We report band gap and mean nearest-neighbour distance of 11 crystals that contain gallium, all computed with PBEsol using Quantum ESPRESSO.

```
crystal              band gap (eV)  mean nearest-neighbour distance (Å)
VGaSe2 (R-3m)                  0.0                                 2.54
Y6Sc4GaInN12 (C2/m)            0.4                                 2.25
La2GaInO6 (R-3)                3.4                                 2.08
GaNiCu (P3m1)                  0.0                                 2.46
GaIn2Bi3 (C222)                0.0                                 3.05
NaGaO2 (Pna2_1)                2.9                                 1.96
Y2Sc5GaN8 (C222)               0.2                                 2.24
AlGaAsP (Pm)                   1.1                                 2.39
Al2Ga5InP8 (I-4)               1.5                                 2.37
Ga4Pb (P4/nbm)                 0.0                                 2.79
MgAlGaO4 (R3m)                 3.0                                 1.93
```

Crystals with a larger band gap mostly have a smaller mean nearest-neighbour distance. Counter to this, the mean nearest-neighbour distance of AlGaAsP (2.39 Å) is larger than that of Y2Sc5GaN8 (2.24 Å), although AlGaAsP has the larger band gap (1.1 eV against 0.2 eV). Among these crystals, GaIn2Bi3 shows the largest mean nearest-neighbour distance and MgAlGaO4 the smallest, with 3.05 Å and 1.93 Å.